The distance to the site's neighbours and change in volume per atom of 11 point defects in crystals that contain titanium were calculated with PET-OMat-S, using UPET, and are collected in the table.

| crystal | crystal structure | defect | mean distance to neighbours (Å) | change in volume (%) |
|---|---|---|---|---|
| TiNbN2 | I4_1/amd | 25% Ta | 2.1646 | −0.25 |
| ZrTi4N5 | Immm | 20% O | 2.2210 | 0.28 |
| HfTiSi2 | P2_1/m | 12.5% Sc, −0.8% biaxial strain in the (001) plane | 2.7035 | 0.17 |
| HfTiN2 | Pmmn | Zr-doped, cell of 32 atoms | 2.2374 | 1.52 |
| Ti | hcp | Cd-doped, cell of 36 atoms | 2.9503 | 0.61 |
| KNaTiF6 | F-43m | Ba-doped, cell of 36 atoms | 2.8897 | 0.41 |
| TiO2 | I4_1/amd | Ru-doped, cell of 30 atoms | 1.9797 | 0.61 |
| HfTi2NiSi4 | Pm | 25% Mn | 2.6289 | −1.42 |
| BaSrTiSnO6 | F-43m | La-doped, cell of 40 atoms | 2.8220 | −0.12 |
| TiSi2 | Cmcm | 25% W | 2.6815 | −0.55 |
| BaSrTi2O6 | R3m | 25% Bi | 2.2462 | 7.74 |

The distance to the site's neighbours shows no systematic dependence on the change in volume per atom among these crystals. The smallest distance to the site's neighbours in the table is that of Ru-doped TiO2 (1.9797 Å), and the largest distance to the site's neighbours is that of Cd-doped Ti (2.9503 Å).